The Poisson's ratio, density and longitudinal speed of sound shown here were calculated for 12 crystals that contain sulfur with VASP 6.6.1 at the PBE level. The mean atomic mass needs no calculation, since it follows from each formula.

| crystal | Poisson's ratio | density (g/cm³) | longitudinal speed of sound (km/s) | mean atomic mass (u) |
|---|---|---|---|---|
| RbLiSO4 (P6_3) | 0.272 | 2.85 | 4.53 | 27 |
| Ag4SO (P-43m) | 0.489 | 5.98 | 3.10 | 80 |
| Mg4Te2SeS (P3m1) | 0.345 | 3.27 | 4.22 | 58 |
| Cd4TeSe2S (Pmm2) | 0.347 | 5.26 | 3.49 | 96 |
| SiS2 (I-42d) | 0.196 | 2.21 | 4.75 | 31 |
| Mg4CdS5 (R3m) | 0.344 | 2.60 | 5.58 | 37 |
| Zn2BeSeS2 (P3m1) | 0.288 | 4.05 | 5.36 | 47 |
| TiPbSO2 (P4/mmm) | 0.267 | 6.74 | 5.48 | 64 |
| BaTiSO2 (Pm) | 0.278 | 4.45 | 4.58 | 50 |
| MgCd3SeS3 (P3m1) | 0.354 | 4.24 | 4.18 | 67 |
| MnS (R-3m) | 0.273 | 4.28 | 5.59 | 43 |
| Zn4Te2SeS (P3m1) | 0.295 | 5.08 | 4.02 | 78 |

The Poisson's ratio ranges from 0.196 for SiS2 to 0.489 for Ag4SO. Most crystals with a higher Poisson's ratio also have a higher mean atomic mass, with some exceptions. The trend does not always hold. Mg4CdS5 has a higher Poisson's ratio than TiPbSO2 (0.344 against 0.267), yet its mean atomic mass is lower: 37 u compared with 64 u. Cd4TeSe2S and Mg4CdS5 have nearly the same Poisson's ratio (0.347 and 0.344) but clearly different mean atomic masses (96 u and 37 u).

Some of these crystals exist only on paper. Calculations like these cannot tell whether each of them can be made.